Using UPET at the PET-OMat-S level, I obtained the formation energy, elastic constant C44 and elastic constant C33 for 12 crystals that contain nitrogen, as tabulated below.

| crystal | formation energy (eV/atom) | C44 (GPa) | C33 (GPa) |
|---|---|---|---|
| YGaN2 (P-6m2) | -0.7698 | 85.63 | 222 |
| CrFeN2 (P-4m2) | -0.3547 | 54.87 | 231 |
| GaIn2N3 (P3m1) | -0.0845 | 53.46 | 268 |
| Ti2Ru2CN (I-4m2) | -0.3757 | 54.34 | 280 |
| NbMoN2 (R-3m) | -0.5086 | 147.67 | 317 |
| ZrMo2CN2 (P3m1) | -0.5356 | 47.28 | 370 |
| Ti4CrN3 (P6_3/mmc) | -1.2940 | 74.90 | 416 |
| Ti2NbCN2 (I4mm) | -1.2534 | 137.61 | 442 |
| TaW4N5 (P-6m2) | -0.3968 | 91.28 | 535 |
| ZrTi2WN4 (P-3m1) | -1.1570 | 158.04 | 543 |
| ZrHf2W3N6 (P-6) | -1.0813 | 157.39 | 570 |
| Ta4CN2 (I-4m2) | -0.8627 | 156.28 | 597 |

Ta4CN2 shows the highest elastic constant C33 in the table, 597 GPa, while YGaN2 shows the lowest, 222 GPa. Crystals with a higher elastic constant C33 tend to have a higher elastic constant C44 as well. Compare ZrMo2CN2 and YGaN2. The elastic constant C33 of ZrMo2CN2 is higher (370 GPa against 222 GPa), but its elastic constant C44 is lower (47.28 GPa against 85.63 GPa), contrary to the tendency. A nearly identical elastic constant C33 (535 GPa for TaW4N5, 543 GPa for ZrTi2WN4) does not imply a similar elastic constant C44: the values are 91.28 GPa and 158.04 GPa.